## The defect formation energy, maximum shift of a host atom and outward shift of the neighbours of point defects in crystals that contain hafnium

The table below lists the defect formation energy, maximum shift of a host atom and outward shift of the neighbours of 13 point defects in crystals that contain hafnium, as calculated with PBEsol in VASP.

\begin{tabular}{lrrrrr}
\hline
crystal & crystal structure & defect & defect formation energy (eV) & max. shift of a host atom (Å) & mean outward shift of neighbours (Å) \\
\hline
HfSn3S8 & R-3m & Sn vacancy, cell of 23 atoms & 2.36 & 0.83 & -0.194 \\
ZrHfGe2O8 & P422 & Zr-on-Ge antisite, cell of 24 atoms & -4.73 & 0.18 & 0.173 \\
HfPtSi & Pnma & Si vacancy, cell of 23 atoms & 3.00 & 0.16 & -0.071 \\
LiYZrHf & P3m1 & Li vacancy, cell of 35 atoms & 1.09 & 0.16 & -0.008 \\
Hf2TaC3 & Immm & C vacancy (site 2 of 2), cell of 29 atoms & 1.16 & 0.15 & 0.083 \\
Hf2MoSiC4 & P3m1 & Si-on-Mo antisite, cell of 32 atoms & 0.01 & 0.15 & -0.087 \\
Hf4TaC5 & I4/m & C vacancy (next to 5 Hf and 1 Ta), cell of 29 atoms & 1.19 & 0.12 & 0.081 \\
HfBrN & – & Br vacancy, sheet, cell of 23 atoms & 3.85 & 0.12 & 0.061 \\
HfTiRuN3 & P3m1 & Ru vacancy, cell of 23 atoms & -1.72 & 0.10 & 0.074 \\
HfTiN2 & Pmmn & Hf vacancy, cell of 31 atoms & 3.36 & 0.09 & 0.044 \\
HfTa2C3 & P-3m1 & Hf vacancy, cell of 23 atoms & 6.57 & 0.08 & 0.053 \\
Zr2Hf2N3 & R3m & Zr-on-Hf antisite (site 1 of 2), cell of 28 atoms & 0.09 & 0.02 & 0.018 \\
Hf4AlGaN2 & P-6m2 & Ga-on-Al antisite, cell of 32 atoms & -0.19 & 0.02 & -0.006 \\
\hline
\end{tabular}

The values did not reveal any clear connection between the maximum shift of a host atom and the outward shift of the neighbours.